# Crystals that contain tungsten, calculated formation energy and mean nearest-neighbour distance

Below are formation energy and mean nearest-neighbour distance of 10 crystals that contain tungsten. All values were calculated in SIESTA with PBE.

```
crystal	formation energy (eV/atom)	mean nearest-neighbour distance (Å)
AgW6 (Fmmm)	0.1900	2.742
WMo (Ama2)	0.1046	2.607
YTaWMo3 (R3m)	0.0928	2.850
WMo (Amm2)	-0.0024	2.748
W2MoSi5Ge (I4mm)	-0.3030	2.623
Ti3WSi2Ge2 (Pmm2)	-0.3265	2.658
VWSi4 (P4/mmm)	-0.3897	2.567
WMo2N3 (P-3m1)	-0.5415	2.182
CrW3O12 (P4/mmm)	-1.9091	1.880
TaNb2WO8 (P-1)	-2.4076	2.019
```

In most cases a crystal with a larger mean nearest-neighbour distance also has a higher formation energy. The trend does not hold for YTaWMo3 and AgW6. YTaWMo3 has the larger mean nearest-neighbour distance, 2.850 Å against 2.742 Å, but its formation energy is lower, 0.0928 eV/atom against 0.1900 eV/atom. The mean nearest-neighbour distance is largest for YTaWMo3 (2.850 Å) and smallest for CrW3O12 (1.880 Å).